# Calculated elastic constant C44 and Debye temperature for crystals of space group P-3m1

Each row is one of 16 crystals of space group P-3m1. The elastic constant C44 and Debye temperature come from calculations with PET-OMat-S. The program was UPET 0.3.1.

| crystal | C44 (GPa) | elastic Debye temperature (K) |
|---|---|---|
| Hg2SnTe2Se | 9.1 | 125 |
| Cu2AuBi3 | 22.7 | 145 |
| CuAu2Pt3Sn6 | 29.7 | 169 |
| LaMg2Ge2 | 27.4 | 261 |
| CoPt2Si6 | 22.6 | 285 |
| Ba2CaSi6 | 46.5 | 343 |
| CrNiAs2 | 81.4 | 354 |
| Mg2SnS3 | 43.9 | 402 |
| Mg3P2 | 28.8 | 420 |
| HfVN2 | 135.5 | 550 |
| ZrTa5C6 | 214.9 | 552 |
| V3MoC2 | 69.0 | 564 |
| Hf2TiCN2 | 172.8 | 570 |
| ZrCrN2 | 120.4 | 643 |
| Fe2N3 | 90.3 | 665 |
| ZrTi5N6 | 168.5 | 785 |

ZrTa5C6 has the highest elastic constant C44 in the table, at 214.9 GPa. Hg2SnTe2Se has the lowest elastic constant C44, at 9.1 GPa. Here elastic constant C44 and Debye temperature mostly rise together. A higher elastic constant C44 usually comes with a higher Debye temperature.

ZrTa5C6 is an exception. Its elastic constant C44 is higher than that of Fe2N3 (214.9 GPa against 90.3 GPa). Yet its Debye temperature is lower: 552 K against 665 K. The same happens with Ba2CaSi6 and Mg3P2. Of the two, Ba2CaSi6 has the higher elastic constant C44: 46.5 GPa as against 28.8 GPa. But the Debye temperature of Ba2CaSi6 is lower than that of Mg3P2, at 343 K as against 420 K. 3 crystals in the table contain zirconium. Their mean elastic constant C44 is 167.9 GPa. The rest average 60.0 GPa.